Calculations with PBE0 in the unnamed code were carried out for 6 crystals that contain indium, and the resulting mean nearest-neighbour distance and band gap are tabulated below. The mean atomic mass is included for reference. It is fixed by the formula and does not come from the calculations.

| crystal | structure | mean atomic mass (u) | mean nearest-neighbour distance (Å) | band gap (eV) |
|---|---|---|---|---|
| Ga2In5As7 | R3m | 88.43 | 2.5648 | 0.954 |
| InCuSe2 | I-42d | 84.08 | 2.4901 | 1.472 |
| Ga2In5P7 | R3m | 66.45 | 2.4739 | 2.083 |
| InSbF6 | R-3 | 43.82 | 2.0328 | 5.505 |
| InAsF6 | R-3 | 37.97 | 1.9037 | 6.019 |
| InPF6 | R-3 | 32.47 | 1.8002 | 6.732 |

Of the crystals listed, InPF6 has the largest band gap (6.732 eV), while Ga2In5As7 has the smallest band gap (0.954 eV). When the crystals are sorted by mean nearest-neighbour distance, they fall in exactly the reverse order to that obtained by sorting by band gap, without exception. The series InPF6 6.732 eV, InAsF6 6.019 eV, InSbF6 5.505 eV may be considered. A single element is replaced by the next one down its group each time, and the band gap is found to decrease at every step.